For 9 crystals of space group Pm-3m that contain beryllium, we calculated the volumes per atom with PBE, running VASP. Here is what came out. We did not calculate the mean atomic mass. It is simply worked out from the formula.

| crystal | volume per atom (Å³) | mean atomic mass (u) |
|---|---|---|
| Be | 10.28 | 9.0 |
| Be4S | 13.04 | 13.6 |
| EuBe4 | 13.73 | 37.6 |
| NbBe3As | 14.39 | 39.0 |
| Be4TeSe3 | 16.60 | 50.1 |
| Be3CdSe | 17.14 | 43.7 |
| TaBe3Al | 17.58 | 47.0 |
| BeMo3Ge | 19.19 | 73.9 |
| CsBe3Ag | 20.83 | 53.6 |

- As a rough rule here, the larger the volume per atom, the higher the mean atomic mass.
- Compare Be3CdSe with Be4TeSe3. The volume per atom is larger for Be3CdSe (17.14 Å³ against 16.60 Å³), but the mean atomic mass of Be3CdSe is lower (43.7 u against 50.1 u).
- At the top end of the volume per atom column is CsBe3Ag (20.83 Å³), and at the bottom end is Be (10.28 Å³).

PBE usually gives volumes slightly larger than measured, and so densities that are slightly too low.